### Table of volume per atom and density for crystals that contain magnesium

Calculations with PBE, performed in VASP, provide the volume per atom and density of 12 crystals that contain magnesium, which are shown in the table. Unlike the other columns, the mean atomic mass is not calculated but is fixed by the chemical formula.

```
crystal	structure	mean atomic mass (u)	volume per atom (Å³)	density (g/cm³)
MgH4	P6/mmm	5.67	6.9	1.4
MgS	Cmmm	28.18	24.5	1.9
MgAl2Cl2	C2/m	29.83	25.3	2.0
LiMg3Cl6	P-31m	29.26	24.0	2.0
BaNaMg6	Amm2	38.27	28.9	2.2
Mg5NiS6	C2	31.05	17.2	3.0
Mg2Ge3	I4_132	53.30	28.8	3.1
Mg3CdSe4	Cm	62.65	27.7	3.8
Mg3CdSe4	P2_1	62.65	27.6	3.8
Mg2CdTe3	P3m1	90.64	35.1	4.3
MgZn5O6	C2	37.27	12.3	5.0
MgIr2H2	I4/mmm	82.15	12.2	11.1
```

Crystals with a higher density tend to have a higher mean atomic mass as well, although the relation is not strict. A case that does not fit is that of MgZn5O6 and Mg3CdSe4 (Cm). The density is 5.0 g/cm³ for MgZn5O6 and 3.8 g/cm³ for Mg3CdSe4 (Cm), and the mean atomic mass is 37.27 u and 62.65 u, so the crystal with the higher density here has the lower mean atomic mass. Despite its heavier atoms, Mg3CdSe4 (Cm) has the lower density. Each atom of Mg3CdSe4 (Cm) takes up 27.7 Å³, while each atom of MgZn5O6 takes up 12.3 Å³, and this difference accounts for the result.